Volume per atom and effective hole mass of crystals that contain indium

This table holds 8 crystals that contain indium. For each one it gives the volume per atom and effective hole mass, as calculated with r2SCAN in GPAW 26.7.0.

```
crystal          volume per atom (Å³)  hole mass (mₑ)
In3BP4 (P-43m)                  21.51             0.5
LiInS2 (I-42d)                  22.87             0.7
InAlSb2 (P3m1)                  32.01             0.1
In3As2P (Imm2)                  27.42             0.1
GaInS2 (I222)                   23.33             0.5
AlIn2As3 (Imm2)                 26.40             0.1
In3AsP2 (Imm2)                  26.52             0.1
In4As3P (I-42m)                 27.64             0.1
```

The table shows a trend. When the effective hole mass is larger, the volume per atom is mostly smaller. Among the departures from this tendency is LiInS2. Its effective hole mass of 0.7 mₑ exceeds the 0.5 mₑ of In3BP4, whereas its volume per atom (22.87 Å³) is larger than the 21.51 Å³ found for In3BP4. InAlSb2 has the largest volume per atom in the table, 32.01 Å³. In3BP4 has the smallest, 21.51 Å³.